Using VASP 6.6.1 and PBE, the defect formation energy, maximum shift of a host atom and outward shift of the neighbours were calculated for 9 point defects in crystals that contain carbon. The results are tabulated below.

```
crystal   crystal structure                                                                                       defect  defect formation energy (eV)  max. shift of a host atom (Å)  mean outward shift of neighbours (Å)
TaSiSnC                Pmm2                                                           Si-on-C antisite, cell of 32 atoms                          -4.0                          1.058                                 1.053
SiC2                   P3m1   Si-on-C antisite (site 3 of 4), −1.2% biaxial strain in the (0001) plane, cell of 24 atoms                           6.5                          0.343                                 0.343
Si4SnC5                P3m1                                                    C vacancy (site 3 of 5), cell of 29 atoms                           0.1                          0.163                                -0.098
TaNbCN                  R3m                                                                 Ta vacancy, cell of 27 atoms                           1.9                          0.173                                 0.064
Hf3TiC4                Cmmm                                                          Hf-on-Ti antisite, cell of 32 atoms                          -0.4                          0.043                                 0.039
Si4GeC3               I-42m                                             Ge-on-C antisite (site 2 of 2), cell of 32 atoms                           2.4                          0.370                                 0.361
TiTaNbC3               P3m1                                                          Ti-on-Nb antisite, cell of 24 atoms                          -0.7                          0.023                                -0.021
Hf4TiCN4                R3m                                                   Hf vacancy (site 4 of 4), cell of 29 atoms                           2.0                          0.082                                 0.072
Si2GeC                  R3m  Ge-on-Si antisite (4-fold site), +0.5% biaxial strain in the (0001) plane, cell of 28 atoms                           0.6                          0.071                                 0.056
```

The largest maximum shift of a host atom in the table belongs to the Si-on-C antisite in TaSiSnC (1.058 Å), and the smallest to the Ti-on-Nb antisite in TiTaNbC3 (0.023 Å). Taken as a whole, the entries with a larger maximum shift of a host atom also show a larger outward shift of the neighbours in most cases. The C vacancy in Si4SnC5 and the Hf-on-Ti antisite in Hf3TiC4 run counter to this tendency. The C vacancy in Si4SnC5 has the larger maximum shift of a host atom of the two, 0.163 Å against 0.043 Å, but a smaller outward shift of the neighbours, -0.098 Å against 0.039 Å. A mean maximum shift of a host atom of 0.401 Å is found for the 5 crystals that contain silicon, against 0.080 Å for all other entries.

The defects are neutral, and their energies refer to atoms exchanged with the pure elements.